### Computed minimum direct gap, density and mean nearest-neighbour distance for crystals that contain nitrogen

For 8 crystals that contain nitrogen, we calculated the minimum direct gap, density and mean nearest-neighbour distance with rev-vdW-DF2, using VASP, and the results are collected in the table below. The column for mean atomic mass is derived from each formula and does not depend on the calculations.

```
crystal,minimum direct gap (eV),density (g/cm³),mean atomic mass (u),mean nearest-neighbour distance (Å)
B3PN2 (R32),2.0,2.025,15,1.5339
AlBN2 (P-3m1),2.0,2.205,16,1.6596
Cu2C2SN2O (Pm),2.2,3.012,28,1.4195
AgCNO (P2_1/m),3.2,4.163,37,1.4239
YAlBN3 (Cmcm),1.6,4.230,28,1.7156
InB2N3 (Amm2),0.2,4.579,30,1.5348
Sc3InN4 (Pmmm),0.7,5.409,38,2.2489
ZnPbNCl (P3m1),1.7,5.832,81,2.1292
```

As a rule, though not without exceptions, a larger minimum direct gap goes along with a smaller mean nearest-neighbour distance in this set. An exception is ZnPbNCl: its minimum direct gap is larger than that of InB2N3 (1.7 eV against 0.2 eV), yet its mean nearest-neighbour distance is larger (2.1292 Å against 1.5348 Å).